# The maximum shift of a host atom and maximum gap near the Fermi level of oxygen interstitials

The table below lists the maximum shift of a host atom and maximum gap near the Fermi level of 17 oxygen interstitials, all calculated with PBEsol in VASP 6.6.1.

| crystal | crystal structure | defect | max. shift of a host atom (Å) | max. gap near the Fermi level (eV) |
|---|---|---|---|---|
| AlIn3P4 | P-4m2 | O interstitial, cell of 33 atoms | 0.512 | 1.05 |
| ZnSiN2 | R3m | O interstitial, cell of 29 atoms | 0.380 | 1.52 |
| RhF3 | R-3c | O interstitial, cell of 33 atoms | 1.115 | 0.78 |
| ZrHfO4 | Cmmm | O interstitial, cell of 25 atoms | 0.711 | 3.59 |
| K4ICl3 | Pm-3m | O interstitial, cell of 33 atoms | 0.711 | 2.58 |
| BaSr2Ti3O9 | P4/mmm | O interstitial, cell of 31 atoms | 0.497 | 1.46 |
| Al3Ga4As7 | C2 | O interstitial, cell of 29 atoms | 0.744 | 0.93 |
| ZnCO3 | R-3c | O interstitial, cell of 41 atoms | 0.726 | 3.45 |
| TiO2 | P6_222 | O interstitial, cell of 28 atoms | 0.351 | 2.48 |
| MgZn4O5 | I-4 | O interstitial, cell of 31 atoms | 0.821 | 1.25 |
| ZnSe | I-4m2 | O interstitial, +1.2% biaxial strain in the (001) plane, cell of 33 atoms | 0.768 | 1.18 |
| NbPO5 | P4/nmm | O interstitial, cell of 29 atoms | 0.513 | 2.01 |
| CuH | wurtzite | O interstitial, cell of 49 atoms | 0.833 | 0.69 |
| K2MoO4 | spinel | O interstitial, cell of 29 atoms | 0.727 | 3.09 |
| GaN | wurtzite | O interstitial, cell of 37 atoms | 0.532 | 1.74 |
| Ca3SiO | Imma | O interstitial, cell of 31 atoms | 0.615 | 0.22 |
| Si | diamond | O interstitial, cell of 33 atoms | 0.406 | 0.43 |

For these crystals, the maximum shift of a host atom and the maximum gap near the Fermi level appear to vary independently of each other. The maximum gap near the Fermi level ranges from 0.22 eV for the O interstitial in Ca3SiO up to 3.59 eV for the O interstitial in ZrHfO4.